**Single layers that contain iodine: mean nearest-neighbour distance, electron affinity and minimum direct gap**

The table below lists the mean nearest-neighbour distance, electron affinity and minimum direct gap of 7 single layers that contain iodine, all calculated with PBEsol in VASP 6.6.1.

```json
[
  {"crystal": "NaGaI4", "mean nearest-neighbour distance (Å)": 2.82, "electron affinity (eV)": 5.0, "minimum direct gap (eV)": 1.097},
  {"crystal": "CuTe2I", "mean nearest-neighbour distance (Å)": 2.54, "electron affinity (eV)": 4.2, "minimum direct gap (eV)": 1.177},
  {"crystal": "HgGeI4", "mean nearest-neighbour distance (Å)": 2.98, "electron affinity (eV)": 4.9, "minimum direct gap (eV)": 1.431},
  {"crystal": "NbS2I2", "mean nearest-neighbour distance (Å)": 2.47, "electron affinity (eV)": 4.0, "minimum direct gap (eV)": 1.516},
  {"crystal": "NaInI4", "mean nearest-neighbour distance (Å)": 2.94, "electron affinity (eV)": 4.8, "minimum direct gap (eV)": 1.595},
  {"crystal": "NaAlI4", "mean nearest-neighbour distance (Å)": 2.80, "electron affinity (eV)": 4.1, "minimum direct gap (eV)": 1.891},
  {"crystal": "CdGeI4", "mean nearest-neighbour distance (Å)": 2.98, "electron affinity (eV)": 3.9, "minimum direct gap (eV)": 2.389}
]
```

Crystals with a larger electron affinity mostly have a smaller minimum direct gap. One case that goes against this is HgGeI4 compared with CuTe2I. With an electron affinity of 4.9 eV against 4.2 eV, HgGeI4 has the larger electron affinity, but its minimum direct gap of 1.431 eV is larger than the 1.177 eV of CuTe2I. The electron affinity ranges from 3.9 eV for CdGeI4 up to 5.0 eV for NaGaI4.